For 8 crystals that contain aluminium, the elastic constant C11, elastic constant C12, Debye temperature and minimum optical phonon frequency were calculated with MACE-MPA-0 using MACE, and the results are collected below.

| crystal | structure | C11 (GPa) | C12 (GPa) | elastic Debye temperature (K) | min. optical phonon at Γ (cm⁻¹) |
|---|---|---|---|---|---|
| Sc6Al2O | Fm-3m | 110.8 | 51.8 | 458 | 74 |
| Al2In4PN5 | P3m1 | 172.3 | 79.8 | 391 | 44 |
| Sc2AlGaN4 | I-4 | 172.8 | 116.1 | 503 | 196 |
| Al2CoCu | R3m | 182.0 | 104.3 | 405 | 94 |
| Al4CoCuO8 | F-43m | 238.4 | 143.3 | 656 | 147 |
| AlInO3 | R-3c | 288.2 | 233.2 | 440 | -147 |
| AlInO3 | R32 | 331.6 | 156.4 | 579 | 148 |
| AlGaRu2 | P4/mmm | 335.2 | 122.8 | 474 | 123 |

In most cases, the higher the minimum optical phonon frequency, the higher the Debye temperature. Compared with Al4CoCuO8, Sc2AlGaN4 has a higher minimum optical phonon frequency (196 cm⁻¹ versus 147 cm⁻¹) and yet a lower Debye temperature (503 K versus 656 K). Of all entries, Al4CoCuO8 has the highest Debye temperature, at 656 K, and Al2In4PN5 the lowest Debye temperature, at 391 K. A mean Debye temperature of 533 K holds for the 4 crystals that contain oxygen, compared with 443 K for the remaining ones.

The phonon frequencies in the table include negative values. These stand for imaginary frequencies, which show that the structure is not stable in this form. These results do not establish that every crystal listed can be made. Some exist only as computed structures.